Calculated longitudinal speed of sound and degree of spin polarisation near the Fermi level for crystals that contain cobalt

For 8 crystals that contain cobalt, the table gives the longitudinal speed of sound and degree of spin polarisation near the Fermi level as calculated with PBEsol using VASP.

```
crystal             longitudinal speed of sound (km/s)  degree of spin polarisation (%)
CdCoO2 (P-4m2)                                    4.84                               90
HfCo3 (Cu3Au type)                                5.13                               66
CoNiPt (P3m1)                                     5.34                               70
CoNiPd2 (Pmm2)                                    5.42                               73
Co2NiPt (P4/mmm)                                  5.54                               64
VCo2Sn (Heusler)                                  5.64                               47
AlCoCu (Pmmm)                                     6.13                               62
Co3Ni2Ru (Pmmm)                                   6.22                               31
```

Co3Ni2Ru has the highest longitudinal speed of sound in the table (6.22 km/s). The lowest belongs to CdCoO2 (4.84 km/s). Where the longitudinal speed of sound is higher, the degree of spin polarisation near the Fermi level is usually lower. Compared with HfCo3, CoNiPd2 has the higher longitudinal speed of sound (5.42 km/s against 5.13 km/s) and still the higher degree of spin polarisation near the Fermi level (73 % against 66 %).